Formation energy and Debye temperature for crystals of four elements

Calculated values (SevenNet-0, SevenNet) of the formation energy and Debye temperature are listed for 17 crystals of four elements.

```
crystal              formation energy (eV/atom)  elastic Debye temperature (K)
MgSiSnO5 (Amm2)                          -2.182                          560.3
SrTi2PbO6 (Fm-3m)                        -2.754                          536.4
TiRu2GeO8 (Immm)                         -1.610                          520.4
AlGaCu2O4 (Imm2)                         -1.729                          487.4
Sr3Hf2NbO9 (P4/mmm)                      -3.183                          471.6
Ti2ZnCdO6 (R3)                           -2.356                          426.2
ZnCrAlFe (P4mm)                          -0.074                          340.8
BaSrIn2O5 (Cm)                           -2.111                          339.8
Al5Ni3CuRh (P4mm)                        -0.674                          324.7
InFe2Co4Ge (R-3m)                        -0.107                          320.5
Co2Cu4PdPt (P4mm)                         0.037                          291.1
ZrSn3TeS7 (R3m)                          -0.630                          200.8
ScGeSbTe4 (Cccm)                         -0.420                          198.0
Li2MgSnSe4 (Pc)                          -0.954                          187.2
Li4Ag4S3O (Imm2)                         -0.727                          180.9
Zr3HfNb2Zn6 (Cmm2)                       -0.119                          158.5
NiAg4PdSn2 (Pm)                          -0.084                          140.9
```

The formation energy tends to be lower where the Debye temperature is higher. ZnCrAlFe and Li2MgSnSe4 go against this. ZnCrAlFe has the higher Debye temperature (340.8 K against 187.2 K), yet its formation energy is higher: -0.074 eV/atom against -0.954 eV/atom. A further counterexample is InFe2Co4Ge compared with Li4Ag4S3O. Its Debye temperature is higher (320.5 K against 180.9 K), and its formation energy is nevertheless higher (-0.107 eV/atom against -0.727 eV/atom). ZnCrAlFe and BaSrIn2O5: Debye temperature 340.8 K and 339.8 K, formation energy -0.074 eV/atom and -2.111 eV/atom. Almost equal in the one, clearly apart in the other.